For 6 crystals of space group Cmmm, the formation energy and maximum zone-centre phonon frequency without LO shift were calculated with MACE-MPA-0 using MACE, and the results are collected in the following table.

| crystal | formation energy (eV/atom) | max. phonon at Γ, no LO shift (cm⁻¹) |
|---|---|---|
| Al2CdBi2 | 0.230 | 227.5 |
| Ni5Pd2Pt | 0.008 | 234.1 |
| NiCu7 | 0.003 | 244.8 |
| ZrHf3N4 | -1.805 | 492.1 |
| NbInO4 | -2.298 | 735.6 |
| Ba2SrSn3O9 | -2.332 | 694.6 |

- With 735.6 cm⁻¹, NbInO4 shows the highest maximum zone-centre phonon frequency without LO shift of the set, whereas Al2CdBi2, at 227.5 cm⁻¹, shows the lowest maximum zone-centre phonon frequency without LO shift.
- A tendency can be seen for the formation energy to be lower in crystals whose maximum zone-centre phonon frequency without LO shift is higher.
- Compared with Ba2SrSn3O9, NbInO4 has the higher maximum zone-centre phonon frequency without LO shift (735.6 cm⁻¹ against 694.6 cm⁻¹). Even so, its formation energy is higher: -2.298 eV/atom against -2.332 eV/atom.